# Calculated electron affinity, ionisation energy and band gap of films with (100) faces

We consider 8 films with (100) faces. Their electron affinity, ionisation energy and band gap were calculated at the WC level with SIESTA and are listed in the table. Relaxation of the crystal structures had been carried out earlier, with r2SCAN.

```
crystal          crystal structure    film  electron affinity (eV)  ionisation energy (eV)  band gap (eV)
Sr2GaSbO6(100)                I4/m   5.5 Å                     3.0                   4.977            2.0
Ga5As3P2(100)                 Imm2   3.9 Å                     3.5                   5.288            1.8
AlIn2SbAs2(100)               Imm2   4.3 Å                     3.6                   5.068            1.4
Cd6TeS5(100)                    C2  18.9 Å                     4.4                   5.559            1.2
In3As2P(100)                  Imm2   8.5 Å                     3.9                   4.986            1.1
GaIn4As5(100)                  I-4  14.2 Å                     3.7                   4.516            0.8
CsAuBr3(100)                I4/mmm  11.5 Å                     5.4                   6.190            0.8
Mg4ZnO5(100)                  C2/m  12.9 Å                     3.8                   4.073            0.3
```

- The largest electron affinity in the table belongs to CsAuBr3(100) (5.4 eV), and the smallest to Sr2GaSbO6(100) (3.0 eV).
- The band gap and the electron affinity broadly move in opposite directions: a larger band gap usually goes with a smaller electron affinity.
- Cd6TeS5(100) runs against this trend. Its band gap is larger than that of GaIn4As5(100) (1.2 eV against 0.8 eV), yet its electron affinity is larger (4.4 eV against 3.7 eV).
- The 3 crystals that contain gallium have a mean electron affinity of 3.4 eV, the others one of 4.2 eV.